**Computed formation energy, maximum zone-centre phonon frequency without LO shift and mean nearest-neighbour distance for crystals that contain sulfur**

Using UPET at the PET-OMat-S level, I obtained the formation energy, maximum zone-centre phonon frequency without LO shift and mean nearest-neighbour distance of 8 crystals that contain sulfur, as listed below.

```json
[
  {"crystal": "Al3AsS3", "structure": "R3m", "formation energy (eV/atom)": -0.088, "max. phonon at Γ, no LO shift (cm⁻¹)": 291.06, "mean nearest-neighbour distance (Å)": 2.4348},
  {"crystal": "HgS", "structure": "P6_3mc", "formation energy (eV/atom)": -0.123, "max. phonon at Γ, no LO shift (cm⁻¹)": 268.00, "mean nearest-neighbour distance (Å)": 2.5972},
  {"crystal": "Ga2In2Te5S", "structure": "Cm", "formation energy (eV/atom)": -0.344, "max. phonon at Γ, no LO shift (cm⁻¹)": 267.37, "mean nearest-neighbour distance (Å)": 2.6326},
  {"crystal": "Zn4PbS5", "structure": "I4/mmm", "formation energy (eV/atom)": -0.400, "max. phonon at Γ, no LO shift (cm⁻¹)": 303.37, "mean nearest-neighbour distance (Å)": 2.4792},
  {"crystal": "AlTlAg2S4", "structure": "I-4", "formation energy (eV/atom)": -0.459, "max. phonon at Γ, no LO shift (cm⁻¹)": 400.72, "mean nearest-neighbour distance (Å)": 2.3936},
  {"crystal": "CdS", "structure": "wurtzite", "formation energy (eV/atom)": -0.649, "max. phonon at Γ, no LO shift (cm⁻¹)": 281.33, "mean nearest-neighbour distance (Å)": 2.5703},
  {"crystal": "NaLiH2S2", "structure": "Pccm", "formation energy (eV/atom)": -0.740, "max. phonon at Γ, no LO shift (cm⁻¹)": 2597.17, "mean nearest-neighbour distance (Å)": 1.7945},
  {"crystal": "HfMoS4", "structure": "Cmmm", "formation energy (eV/atom)": -0.864, "max. phonon at Γ, no LO shift (cm⁻¹)": 412.53, "mean nearest-neighbour distance (Å)": 2.4381}
]
```

The formation energy is highest for Al3AsS3, with -0.088 eV/atom, and lowest for HfMoS4, with -0.864 eV/atom. In most cases, the crystal with the higher formation energy has the lower maximum zone-centre phonon frequency without LO shift. I note an exception in Al3AsS3 and Ga2In2Te5S: Al3AsS3 has the higher formation energy (-0.088 eV/atom, against -0.344 eV/atom for Ga2In2Te5S), while its maximum zone-centre phonon frequency without LO shift of 291.06 cm⁻¹ is higher than the 267.37 cm⁻¹ of Ga2In2Te5S.